Using PBEsol in the unnamed plane-wave code, we calculated the Young's modulus, refractive index and bulk modulus of 7 crystals that contain hafnium, and the results are listed below. For mean atomic mass, the formula is all that is needed, so this column is not a calculated property.

| crystal | structure | Young's modulus (GPa) | long-wavelength refractive index | bulk modulus (GPa) | mean atomic mass (u) |
|---|---|---|---|---|---|
| HfSi5N8 | R-3m | 460.3 | 2.5 | 266.2 | 30.78 |
| HfO2 | rutile | 267.6 | 2.2 | 221.7 | 70.16 |
| Ba2HfTiO6 | Amm2 | 229.3 | 2.3 | 143.9 | 59.70 |
| HfZnGa2N4 | I-42m | 178.4 | 2.6 | 171.5 | 54.92 |
| HfSiO4 | P2 | 50.7 | 1.7 | 40.4 | 45.10 |
| HfO2 | Pbca | 202.1 | 2.1 | 194.7 | 70.16 |
| Lu2MgHfO6 | R3 | 188.2 | 2.1 | 148.4 | 64.87 |

The table spans Young's modulus values from 50.7 GPa for HfSiO4 up to 460.3 GPa for HfSi5N8. On the whole, Young's modulus and bulk modulus go together here: where the Young's modulus is higher, the bulk modulus is usually higher too. Exceptions exist. For Ba2HfTiO6, the Young's modulus is 229.3 GPa and the bulk modulus 143.9 GPa, for HfZnGa2N4 they are 178.4 GPa and 171.5 GPa, so the Young's modulus of Ba2HfTiO6 is higher while its bulk modulus is lower.